The following data cover 8 crystals of space group C2/m that contain silicon. For each crystal they give the band gap and maximum zone-centre phonon frequency without LO shift, calculated with PBE in the unnamed plane-wave code.

| crystal | band gap (eV) | max. phonon at Γ, no LO shift (cm⁻¹) |
|---|---|---|
| W2MoSi6 | 0.000 | 432 |
| Co4NiSi10 | 0.000 | 385 |
| Si | 0.280 | 525 |
| TaWSi2Ge2 | 0.000 | 344 |
| SiGe3 | 0.158 | 436 |
| MgSiO3 | 4.473 | 1006 |
| K2SiPbTe4 | 0.000 | 238 |
| Lu2Si2O7 | 4.675 | 1061 |

The data show a tendency for the band gap and the maximum zone-centre phonon frequency without LO shift to move together. A crystal with a larger band gap mostly has a higher maximum zone-centre phonon frequency without LO shift.